# Results for crystals that contain carbon: mean nearest-neighbour distance and formation energy

The table lists the calculated mean nearest-neighbour distance and formation energy of 6 crystals that contain carbon. All values were obtained with r2SCAN in VASP.

| crystal | mean nearest-neighbour distance (Å) | formation energy (eV/atom) |
|---|---|---|
| TiWSiC3 (P3m1) | 1.951 | 0.026 |
| AuPd5C2 (C2) | 2.070 | 0.242 |
| ThC12 (Fm-3m) | 1.578 | 1.895 |
| Zr3Ti3C2N4 (Cm) | 2.183 | -1.652 |
| V4GeSnC4 (P3m1) | 2.030 | 0.155 |
| TaNb2CN2 (P3m1) | 2.226 | -1.038 |

With 1.895 eV/atom, ThC12 has the highest formation energy of all crystals in the table, whereas the formation energy of Zr3Ti3C2N4 is lowest, at -1.652 eV/atom. In general, a larger mean nearest-neighbour distance is accompanied by a lower formation energy. One deviation from the trend is found when AuPd5C2 is compared with TiWSiC3: with a larger mean nearest-neighbour distance (2.070 Å against 1.951 Å), AuPd5C2 nevertheless has a formation energy that is higher (0.242 eV/atom against 0.026 eV/atom).